Change in volume per atom, distance to the site's neighbours and substitution energy of bromine-doped crystals that contain sulfur

For 13 bromine-doped crystals that contain sulfur, the change in volume per atom, distance to the site's neighbours and substitution energy given here were calculated with PET-OMat-S+D3(BJ), using UPET.

```
crystal     crystal structure                      defect  change in volume (%)  mean distance to neighbours (Å)  substitution energy (eV)
WSeS                     C2/m  Br-doped, cell of 24 atoms                  1.10                             2.59                     1.379
W3MoSe2S6                  Pm  Br-doped, cell of 24 atoms                  1.33                             2.61                     1.095
WMo3Se7S                 P3m1  Br-doped, cell of 36 atoms                  0.17                             2.59                     0.491
CdS                  wurtzite  Br-doped, cell of 36 atoms                  1.45                             2.85                     0.206
MgZnCdS3                 P3m1  Br-doped, cell of 24 atoms                  1.84                             2.78                     0.204
ZrHfSeS3                 P3m1  Br-doped, cell of 24 atoms                  0.58                             2.77                     0.160
In4Te2SeS                P3m1  Br-doped, cell of 32 atoms                  2.14                             2.88                     0.135
ZrHf2Se4S2                 Cm  Br-doped, cell of 27 atoms                  0.73                             2.80                     0.025
Sc2S3                    Fddd  Br-doped, cell of 40 atoms                  0.28                             2.78                     0.000
HfSnSe3S                 P3m1  Br-doped, cell of 24 atoms                  1.76                             2.89                    −0.212
Sb2TeSeS                  P-1  Br-doped, cell of 30 atoms                  1.56                             3.03                    −0.312
HfPtSe2S2                  Pm  Br-doped, cell of 24 atoms                  0.83                             2.85                    −0.477
Sn2Se3S                  P2/m  Br-doped, cell of 24 atoms                  0.39                             2.92                    −0.486
```

Crystals with a higher substitution energy tend, on the whole, to have a smaller distance to the site's neighbours. The tendency does not hold for Br-doped CdS and Br-doped Sc2S3. With a substitution energy of 0.206 eV, Br-doped CdS exceeds Br-doped Sc2S3 (0.000 eV) in this respect, but its distance to the site's neighbours of 2.85 Å is larger than that of Br-doped Sc2S3, which is 2.78 Å. Br-doped HfSnSe3S and Br-doped HfPtSe2S2 likewise depart from the tendency: Br-doped HfSnSe3S has the higher substitution energy (−0.212 eV against −0.477 eV), but its distance to the site's neighbours of 2.89 Å is larger than that of Br-doped HfPtSe2S2, which is 2.85 Å. A mean substitution energy of 0.988 eV is found for the 3 entries that contain tungsten, compared with −0.076 eV for the rest of the table.

The defects are neutral, and their energies refer to atoms exchanged with the pure elements.